Results for films with (001) faces that contain selenium: ionisation energy, electron affinity and minimum direct gap

Here we collect 11 films with (001) faces that contain selenium and their ionisation energy, electron affinity and minimum direct gap. Every value was calculated with HSE06@PBE, using GPAW. All geometries were relaxed with PBEsol beforehand.

<table>
<tr><th>crystal</th><th>crystal structure</th><th>film</th><th>ionisation energy (eV)</th><th>electron affinity (eV)</th><th>minimum direct gap (eV)</th></tr>
<tr><td>RbHgSe(001)</td><td>–</td><td>7 Å, Rb at the surface</td><td>3.18</td><td>1.65</td><td>1.752</td></tr>
<tr><td>CaSe(001)</td><td>rock salt</td><td>5.9 Å</td><td>5.49</td><td>1.91</td><td>3.575</td></tr>
<tr><td>CaSeO4(001)</td><td>I4_1/a</td><td>8.7 Å</td><td>8.97</td><td>3.40</td><td>5.571</td></tr>
<tr><td>BaSeS3(001)</td><td>P2_1/m</td><td>13.6 Å</td><td>5.53</td><td>3.53</td><td>1.998</td></tr>
<tr><td>PbSe(001)</td><td>rock salt</td><td>15.3 Å</td><td>4.63</td><td>3.67</td><td>0.987</td></tr>
<tr><td>Sn2PbSe3(001)</td><td>–</td><td>9 Å, Sn at the surface</td><td>4.44</td><td>3.81</td><td>0.649</td></tr>
<tr><td>Bi2Se3(001)</td><td>Pnma</td><td>11.4 Å</td><td>5.75</td><td>4.10</td><td>1.773</td></tr>
<tr><td>Ca3Mo3Se4O8(001)</td><td>–</td><td>8 Å, Se at the surface</td><td>6.19</td><td>4.11</td><td>2.079</td></tr>
<tr><td>Zr3Hf3Se4O8(001)</td><td>–</td><td>8 Å, Se at the surface</td><td>6.96</td><td>4.33</td><td>2.638</td></tr>
<tr><td>RuSe2(001)</td><td>Pa-3</td><td>11.9 Å</td><td>5.58</td><td>4.39</td><td>1.190</td></tr>
<tr><td>Ge2PbSe3(001)</td><td>–</td><td>9 Å, Ge at the surface</td><td>5.50</td><td>4.42</td><td>1.085</td></tr>
</table>

On the whole, the minimum direct gap and the ionisation energy go up together: a larger minimum direct gap tends to come with a higher ionisation energy. CaSe(001) and Bi2Se3(001) do not follow this. The minimum direct gap of CaSe(001) is larger (3.575 eV versus 1.773 eV), but its ionisation energy of 5.49 eV is lower than the 5.75 eV of Bi2Se3(001). Looking at the 3 crystals that contain oxygen, their ionisation energy averages 7.37 eV. The other crystals average 5.01 eV.